# Results for point defects in crystals that contain barium: distance to the site's neighbours and substitution energy

The table lists the distance to the site's neighbours and substitution energy of 10 point defects in crystals that contain barium, calculated with PET-OMat-S in UPET 0.3.1.

```
crystal	crystal structure	defect	mean distance to neighbours (Å)	substitution energy (eV)
BaF2	fluorite	K-doped, cell of 24 atoms	2.8223	6.19
BaTiO3	P4mm	Rb-doped, cell of 40 atoms	2.9627	3.78
Ba2CaIrO6	Fm-3m	Pd-doped, cell of 40 atoms	2.0076	2.41
Ba2SiTe4	P2_1/m	La-doped, cell of 28 atoms	3.3626	0.60
BaSrF4	R-3m	Ca-doped, cell of 24 atoms	2.5009	0.32
BaCu2As2	I4/mmm	Ag-doped, cell of 25 atoms	2.6498	0.26
Ba5Al5Pb	P-6m2	La-doped, cell of 33 atoms	3.4004	-0.10
BaMg2Ge2	I4/mmm	Li-doped, cell of 25 atoms	2.7877	-0.15
KBa4Sb3O	Fmmm	La-doped, cell of 36 atoms	2.1405	-0.32
Ba2ZrPbO6	Fm-3m	La-doped, cell of 40 atoms	2.9010	-1.13
```

The table shows no clear relation between distance to the site's neighbours and substitution energy.